Table contents: maximum atomic spin moment and gap between filled and empty levels of 9 phosphorus-doped crystals, from PBE calculations performed with CP2K 2026.2.

| crystal | crystal structure | defect | max. spin moment of an atom (μB) | gap between filled and empty levels (eV) |
|---|---|---|---|---|
| NaNbO3 | R3c | P-doped, cell of 30 atoms | 0.9 | 0.0 |
| LiMgVO4 | Cmcm | P-doped, cell of 28 atoms | 0.8 | 0.0 |
| Rb2PdC2 | P-3m1 | P-doped, −0.75% biaxial strain in the (0001) plane, cell of 30 atoms | 0.3 | 0.0 |
| TeO2 | P4_32_12 | P-doped, cell of 24 atoms | 0.7 | 0.1 |
| C | – | P-doped, sheet, cell of 32 atoms | 0.2 | 0.2 |
| Rb2NiTe2 | Immm | P-doped, cell of 35 atoms | 0.3 | 0.3 |
| SnSiO4 | Cmmm | P-doped, cell of 24 atoms | 0.8 | 0.6 |
| NaS2 | I-42d | P-doped, cell of 24 atoms | 0.7 | 0.6 |
| TiSiO4 | C2 | P-doped, cell of 36 atoms | 1.0 | 1.5 |

Gap between filled and empty levels varies independently of maximum atomic spin moment across the listed crystals, as far as the table shows.